**Transverse speed of sound, longitudinal speed of sound and formation energy of crystals that contain aluminium**

Below are 20 crystals that contain aluminium. For each, transverse speed of sound, longitudinal speed of sound and formation energy were computed with PBEsol in VASP. A calculation like this says nothing about synthesis. Some of these crystals exist only on paper.

```
crystal                transverse speed of sound (km/s)  longitudinal speed of sound (km/s)  formation energy (eV/atom)
Al2GaInSb4 (Pm)                                     2.3                               4.147                     −0.0843
AlGaBiP (Pmm2)                                      2.3                               4.217                     −0.0918
Al2Se2S (Cm)                                        2.4                               4.128                     −0.8744
AlIn5As4P2 (Pmm2)                                   2.4                               4.494                     −0.2325
Al4NiPt2Ru (Pmmm)                                   2.5                               5.309                     −0.8498
AlIn5As2P4 (Pmm2)                                   2.6                               4.779                     −0.2454
Al2SbAs (P3m1)                                      2.8                               5.087                     −0.2284
AlGaCu (half-Heusler)                               2.8                               5.233                     −0.1525
Al6Sb2As3P (P31m)                                   3.0                               5.500                     −0.3231
Al6As5P (P3m1)                                      3.4                               6.070                     −0.4530
ZrAl2Cu (P4/nmm)                                    3.5                               6.042                     −0.3390
Al5Ni (C2/m)                                        3.5                               6.751                     −0.1491
Al5CoNi4 (P4/mmm)                                   3.5                               6.757                     −0.6681
Ti4Al3Cu (I4/mmm)                                   3.7                               6.730                     −0.3330
NbAlO4 (C2/c)                                       4.3                               8.197                     −2.8955
ScAl2GaN4 (Cm)                                      4.4                               8.409                     −1.2816
AlMoB (Cmcm)                                        4.8                               8.082                     −0.4866
Sc2AlInN4 (P2/m)                                    4.9                               8.378                     −1.2538
Al2InSi3C3N3 (P31m)                                 5.6                               9.436                     −0.6269
Sc4AlN5 (I4/mmm)                                    6.2                              10.082                     −1.8788
```

- Where the longitudinal speed of sound is higher, the transverse speed of sound is mostly higher too.
- AlGaBiP breaks the tendency. With 4.217 km/s, its longitudinal speed of sound is higher than the 4.128 km/s of Al2Se2S. Its transverse speed of sound of 2.3 km/s is lower than the 2.4 km/s of Al2Se2S.
- Here too the tendency fails. The longitudinal speed of sound of Al4NiPt2Ru (5.309 km/s) is higher than that of Al2SbAs (5.087 km/s), but the transverse speed of sound of Al4NiPt2Ru (2.5 km/s) is lower than that of Al2SbAs (2.8 km/s).
- Averaged over the 4 crystals that contain nitrogen, the transverse speed of sound is 5.3 km/s. Over all other crystals it is 3.1 km/s.